Here are 10 films with (11-20) faces. For each one we give the surface energy and minimum direct gap, calculated with PBE+D3(BJ) in SIESTA.

```json
[
  {"crystal": "MgSnN2(11-20)", "crystal structure": "R3m", "film": "6.8 Å", "surface energy (J/m²)": 1.628, "minimum direct gap (eV)": 0.42},
  {"crystal": "LuCuIN(11-20)", "crystal structure": "P3m1", "film": "7.4 Å", "surface energy (J/m²)": 1.004, "minimum direct gap (eV)": 1.50},
  {"crystal": "Li3As(11-20)", "crystal structure": "P6/mmm", "film": "9.0 Å", "surface energy (J/m²)": 0.750, "minimum direct gap (eV)": 1.16},
  {"crystal": "AlGaSbAs(11-20)", "crystal structure": "P3m1", "film": "6.3 Å", "surface energy (J/m²)": 0.699, "minimum direct gap (eV)": 0.99},
  {"crystal": "ZnCdTe2(11-20)", "crystal structure": "R3m", "film": "6.8 Å", "surface energy (J/m²)": 0.461, "minimum direct gap (eV)": 1.76},
  {"crystal": "CdSe(11-20)", "crystal structure": "wurtzite", "film": "8.6 Å", "surface energy (J/m²)": 0.430, "minimum direct gap (eV)": 1.71},
  {"crystal": "CdHgS2(11-20)", "crystal structure": "P3m1", "film": "4.2 Å", "surface energy (J/m²)": 0.423, "minimum direct gap (eV)": 2.19},
  {"crystal": "HgCdTe2(11-20)", "crystal structure": "R3m", "film": "6.9 Å", "surface energy (J/m²)": 0.409, "minimum direct gap (eV)": 1.34},
  {"crystal": "RbLaCl4(11-20)", "crystal structure": "R-3m", "film": "7.6 Å", "surface energy (J/m²)": 0.340, "minimum direct gap (eV)": 3.79},
  {"crystal": "CsRbH2(11-20)", "crystal structure": "R-3m", "film": "11.0 Å", "surface energy (J/m²)": 0.335, "minimum direct gap (eV)": 2.21}
]
```

In most cases a larger minimum direct gap goes with a lower surface energy. Take ZnCdTe2(11-20) and HgCdTe2(11-20). The minimum direct gap of ZnCdTe2(11-20) is larger, 1.76 eV against 1.34 eV. But its surface energy is higher, 0.461 J/m² against 0.409 J/m².

The mean surface energy is 0.431 J/m² for the 4 crystals that contain cadmium. It is 0.793 J/m² for all the others. MgSnN2(11-20) has the highest surface energy in the table, at 1.628 J/m². CsRbH2(11-20) has the lowest surface energy, at 0.335 J/m².